I ran PET-OMat-S calculations in UPET for 21 crystals that contain platinum, and the table gives the resulting bulk modulus and Young's modulus. The mean atomic mass was derived from the formula rather than from the runs.

\begin{tabular}{lrrrr}
\hline
crystal & structure & bulk modulus (GPa) & mean atomic mass (u) & Young's modulus (GPa) \\
\hline
Al6NiPt3Ru2 & Cm & 185 & 84 & 182.1 \\
MnCo2Pt & P4mm & 182 & 92 & 203.5 \\
Mn2PtIr & C2/m & 262 & 124 & 406.4 \\
Pd3Pt5Se8 & P1 & 106 & 120 & 80.7 \\
CoNi8Pt3 & Pmmm & 201 & 93 & 239.8 \\
Ta8Pt & I4/mmm & 200 & 183 & 157.4 \\
Co3Pt2Re3 & Amm2 & 251 & 141 & 306.6 \\
Fe2CoNi4Pt & Pmmm & 180 & 75 & 243.4 \\
PtWSi & Pnma & 230 & 136 & 178.6 \\
Al6Co2Ni2CuPt & Pmm2 & 156 & 55 & 177.5 \\
NiPtIr2 & Pmmm & 278 & 160 & 322.8 \\
Ni2Pt2Si3Ge & I4mm & 158 & 83 & 139.2 \\
Al2Pt & I4/mcm & 138 & 83 & 87.8 \\
CoPt & NiAs type & 201 & 127 & 247.7 \\
CoPt3 & Cu3Au type & 215 & 161 & 214.8 \\
Pt2SiGe & Pmma & 156 & 123 & 127.9 \\
LiIn3Pt2 & R3m & 75 & 124 & 41.7 \\
Pd5Pt & Pmmm & 175 & 121 & 113.4 \\
Cr2Pd3Pt5 & Pm & 148 & 140 & 197.1 \\
PtSnSe4 & Imma & 35 & 105 & 59.0 \\
NiPtSiGe & P2\_1 & 144 & 89 & 122.7 \\
\hline
\end{tabular}

There was a general tendency for a higher bulk modulus to go with a higher Young's modulus. One exception was PtWSi: its bulk modulus was higher than that of Fe2CoNi4Pt (230 GPa against 180 GPa), yet its Young's modulus was lower (178.6 GPa against 243.4 GPa). In terms of bulk modulus, NiPtIr2 was at the top with 278 GPa and PtSnSe4 at the bottom with 35 GPa.